Below are 10 films with (11-20) faces with their surface energy, electron affinity and ionisation energy. All values come from PBEsol calculations run in VASP.

| crystal | crystal structure | film | surface energy (J/m²) | electron affinity (eV) | ionisation energy (eV) |
|---|---|---|---|---|---|
| MgZn2O3(11-20) | P3m1 | 4.8 Å | 1.21 | 3.753 | 5.7 |
| Al4PN3(11-20) | P3m1 | 8.2 Å | 1.03 | 3.548 | 4.5 |
| GaInCu2O4(11-20) | P-3m1 | 4.7 Å | 0.95 | 4.345 | 4.7 |
| NaGdSeS(11-20) | R3m | 6.1 Å | 0.89 | 3.570 | 4.4 |
| Ga2In3As2P3(11-20) | R3m | 6.1 Å | 0.68 | 4.746 | 5.1 |
| In3SbAs2(11-20) | P3m1 | 6.6 Å | 0.50 | 4.532 | 4.8 |
| In3Sb2As(11-20) | P3m1 | 6.8 Å | 0.47 | 4.505 | 4.7 |
| Na4HgP2(11-20) | R-3m | 7.5 Å | 0.42 | 3.044 | 3.5 |
| MgHgTeSe(11-20) | P3m1 | 6.7 Å | 0.25 | 4.155 | 5.7 |
| KBrF6(11-20) | R-3 | 11.3 Å | 0.05 | 4.841 | 8.5 |

- The ionisation energy and the electron affinity tend to rise together: where the ionisation energy is higher, the electron affinity is usually larger.
- MgZn2O3(11-20) goes against this tendency. Its ionisation energy is higher than that of In3Sb2As(11-20) (5.7 eV against 4.7 eV), yet its electron affinity is smaller (3.753 eV against 4.505 eV).
- A further case is MgHgTeSe(11-20) against In3SbAs2(11-20): ionisation energy of 5.7 eV for MgHgTeSe(11-20) and 4.8 eV for In3SbAs2(11-20), so MgHgTeSe(11-20) has the higher ionisation energy, whereas the electron affinity of MgHgTeSe(11-20) is smaller (4.155 eV against 4.532 eV).
- Among the 4 crystals that contain indium, the electron affinity averages 4.532 eV. The other crystals average 3.819 eV.
- KBrF6(11-20) has the largest electron affinity, at 4.841 eV. Na4HgP2(11-20) has the smallest, at 3.044 eV.